### Sodium-doped crystals, change in volume per atom, density of states near the Fermi level and substitution energy

Calculated change in volume per atom, density of states near the Fermi level and substitution energy for 17 sodium-doped crystals (PBEsol, VASP 6.6.1).

| crystal | crystal structure | defect | change in volume (%) | DOS within 0.4 eV of the Fermi level (states/eV per atom) | substitution energy (eV) |
|---|---|---|---|---|---|
| Fe2CuO4 | spinel | Na-doped, cell of 28 atoms | 2.1 | 0.78 | −1.44 |
| Ag5Pb2O6 | P-31m | Na-doped, cell of 26 atoms | 0.8 | 0.11 | −2.30 |
| CaHgGeSb2 | P-6m2 | Na-doped, cell of 30 atoms | 0.5 | 0.49 | 1.18 |
| Zr3HfC3N | R3m | Na-doped, cell of 32 atoms | 0.5 | 0.17 | 5.34 |
| HfTiN | Cmmm | Na-doped, cell of 24 atoms | 0.5 | 0.52 | 3.39 |
| Ta | bcc | Na-doped, cell of 32 atoms | 0.4 | 1.26 | 3.59 |
| EuB6 | Pm-3m | Na-doped, cell of 28 atoms | 0.4 | 0.78 | 2.90 |
| ZrHfN2 | P-6m2 | Na-doped, cell of 36 atoms | 0.3 | 0.26 | 3.39 |
| Zr2V3Fe | R-3m | Na-doped, cell of 24 atoms | 0.0 | 1.11 | 3.80 |
| ZrTiMoSi6 | P2 | Na-doped, cell of 36 atoms | 0.0 | 0.34 | 4.20 |
| TaWMoN3 | P3m1 | Na-doped, cell of 24 atoms | −0.2 | 0.32 | 1.39 |
| HfTi3C3N | R3m | Na-doped, cell of 32 atoms | −0.3 | 0.19 | 5.36 |
| HfMoN2 | P-6m2 | Na-doped, cell of 36 atoms | −0.4 | 0.51 | 1.17 |
| CaCuO2 | P4/mmm | Na-doped, cell of 32 atoms | −0.5 | 0.23 | 3.70 |
| CaCu5 | P6/mmm | Na-doped, cell of 36 atoms | −0.6 | 0.37 | 1.34 |
| SrAl4 | I4/mmm | Na-doped, cell of 25 atoms | −0.7 | 0.29 | 1.50 |
| Sr2TiNbO6 | I4/m | Na-doped, cell of 30 atoms | −1.0 | 0.18 | 1.87 |

In this table the density of states near the Fermi level and the change in volume per atom show no clear relation. Of all entries, Na-doped Fe2CuO4 shows the largest change in volume per atom (2.1 %) and Na-doped Sr2TiNbO6 the smallest (−1.0 %).